## Net spin moment per atom and mean nearest-neighbour distance of crystals of space group R-3m

We calculated the net spin moment per atom and mean nearest-neighbour distance of 19 crystals of space group R-3m. The method was PBEsol. The calculations ran in VASP 6.6.1.

```
crystal     net moment per atom (μB)  mean nearest-neighbour distance (Å)
Ca3Gd2Mg3                      1.966                                3.247
GdLuTe2                        1.714                                3.003
BaNiSe2                        0.000                                2.757
FeCo2Au4                       0.916                                2.671
CoNi3Pd4                       0.688                                2.591
Co3Au3Sn2                      0.433                                2.568
MnAl2Pt4Ir                     0.518                                2.548
Fe3Pt                          2.072                                2.501
Fe3Pd                          2.077                                2.496
Ti2VMn4W                       0.043                                2.493
TaV2Co6Ni3                     0.176                                2.426
Mg2Mn3AlS8                     0.470                                2.346
AmRbO2F2                       0.667                                2.211
ZrCrN2                         0.503                                2.132
Li3PdRu3O8                     0.200                                2.055
Ni3Ag2SbO8                     0.214                                1.991
CaV4O8                         0.323                                1.979
Mn4ZnO8                        0.791                                1.925
MgMn4O8                        0.769                                1.923
```

For these crystals, knowing the net spin moment per atom does not help to guess the mean nearest-neighbour distance. Averaged over the 3 crystals that contain iron, the net spin moment per atom is 1.688 μB. Averaged over the others, it is 0.592 μB.